**Minimum optical phonon frequency, band gap and maximum zone-centre phonon frequency without LO shift of crystals that contain oxygen**

Here we have 7 crystals that contain oxygen, and for each one the table lists the minimum optical phonon frequency, band gap and maximum zone-centre phonon frequency without LO shift, all calculated with PBEsol in VASP 6.6.1.

```json
[
  {"crystal": "MgAl2O4 (spinel)", "min. optical phonon at Γ (cm⁻¹)": 254, "band gap (eV)": 5.216, "max. phonon at Γ, no LO shift (cm⁻¹)": 746},
  {"crystal": "Mg4SiPbO8 (F-43m)", "min. optical phonon at Γ (cm⁻¹)": 124, "band gap (eV)": 1.719, "max. phonon at Γ, no LO shift (cm⁻¹)": 742},
  {"crystal": "NbGaPb2O6 (Amm2)", "min. optical phonon at Γ (cm⁻¹)": 40, "band gap (eV)": 2.035, "max. phonon at Γ, no LO shift (cm⁻¹)": 703},
  {"crystal": "ZnO (P4_2/mnm)", "min. optical phonon at Γ (cm⁻¹)": 38, "band gap (eV)": 0.686, "max. phonon at Γ, no LO shift (cm⁻¹)": 572},
  {"crystal": "ZnHgO2 (R3m)", "min. optical phonon at Γ (cm⁻¹)": 25, "band gap (eV)": 0.000, "max. phonon at Γ, no LO shift (cm⁻¹)": 560},
  {"crystal": "Sr2NbGaO6 (P4/mmm)", "min. optical phonon at Γ (cm⁻¹)": -51, "band gap (eV)": 0.756, "max. phonon at Γ, no LO shift (cm⁻¹)": 752},
  {"crystal": "SrZrO3 (R-3c)", "min. optical phonon at Γ (cm⁻¹)": -52, "band gap (eV)": 3.674, "max. phonon at Γ, no LO shift (cm⁻¹)": 793}
]
```

There's a trend here: go to a larger band gap and the maximum zone-centre phonon frequency without LO shift tends to be higher too. One exception is NbGaPb2O6 against Sr2NbGaO6: NbGaPb2O6 has the larger band gap (2.035 eV against 0.756 eV), yet its maximum zone-centre phonon frequency without LO shift is lower, 703 cm⁻¹ against 752 cm⁻¹. If we look down the band gap column, MgAl2O4 has the largest band gap, 5.216 eV, while ZnHgO2 has the smallest band gap, 0.000 eV.

So look at the table of phonon frequencies here. Whenever you see a negative number, read it as an imaginary frequency. That tells us the structure isn't stable in this form.